UPET calculations at the PET-OMat-S level provide the distance to the site's neighbours and change in volume per atom listed here for 11 point defects in crystals that contain aluminium.

| crystal | crystal structure | defect | mean distance to neighbours (Å) | change in volume (%) |
|---|---|---|---|---|
| YAl2N3 | Cmc2_1 | 12.5% Zn | 2.044 | 1.50 |
| ScAl5N6 | R32 | 8.33% C | 2.038 | 1.15 |
| Al2Cu | I4/mcm | 3.12% Ni | 2.930 | −0.67 |
| Al3Ga2Sb5 | R3m | Sn-doped, cell of 30 atoms | 2.655 | 0.09 |
| ThAl2 | cubic Laves | Zn-doped, cell of 24 atoms | 2.827 | −0.22 |
| YAlO3 | Pnma | Ge-doped, cell of 40 atoms | 1.928 | 0.74 |
| Rb2KAlF6 | Fm-3m | Hg-doped, cell of 40 atoms | 2.592 | 1.04 |
| AlGa5N6 | P3m1 | 5.56% Si | 2.280 | 4.37 |
| InAlN2 | P3m1 | 25% S | 2.569 | 13.32 |
| AlCu | P4/mmm | Fe-doped, +1.5% biaxial strain in the (001) plane, cell of 32 atoms | 2.717 | −1.35 |
| Al5GaAs6 | P3m1 | Cd-doped, cell of 48 atoms | 2.598 | 0.82 |

In most cases, the crystals whose change in volume per atom is larger have a smaller distance to the site's neighbours. Compared with Ge-doped YAlO3, InAlN2 with 25% S has the larger change in volume per atom (13.32 % against 0.74 %), yet its distance to the site's neighbours, at 2.569 Å against 1.928 Å, is larger.